### Computed mean nearest-neighbour distance and density of selected crystals of space group Pmm2

For 12 crystals of space group Pmm2, the mean nearest-neighbour distance and density given here were calculated with SevenNet-l3i5, using SevenNet 0.13.0. The mean atomic mass follows from the formula, so it is not a calculated result.

| crystal | mean nearest-neighbour distance (Å) | mean atomic mass (u) | density (g/cm³) |
|---|---|---|---|
| BC2N | 1.552 | 12 | 3.4 |
| HfSi3Ge2Sn2O16 | 1.851 | 38 | 6.1 |
| Hf2TiTaO8 | 2.014 | 59 | 9.0 |
| TiTaSn2O6 | 2.030 | 56 | 7.0 |
| Zr2SnPbO6 | 2.135 | 60 | 6.6 |
| TiNbW2C4 | 2.204 | 70 | 10.8 |
| YSc3AlInN6 | 2.231 | 37 | 5.2 |
| BePbSeS | 2.367 | 82 | 5.6 |
| Be2Cd2TeSe3 | 2.413 | 76 | 5.1 |
| MnCoNi6 | 2.464 | 58 | 8.8 |
| Fe4TeSe3 | 2.502 | 73 | 7.5 |
| CdAg2Pb | 2.996 | 134 | 9.9 |

The mean nearest-neighbour distance ranges from 1.552 Å for BC2N to 2.996 Å for CdAg2Pb. The mean nearest-neighbour distance and the mean atomic mass tend to rise together: a larger mean nearest-neighbour distance usually comes with a higher mean atomic mass. For YSc3AlInN6 (mean nearest-neighbour distance 2.231 Å, mean atomic mass 37 u) and Hf2TiTaO8 (mean nearest-neighbour distance 2.014 Å, mean atomic mass 59 u), the tendency fails: the larger mean nearest-neighbour distance belongs to YSc3AlInN6, yet its mean atomic mass is lower.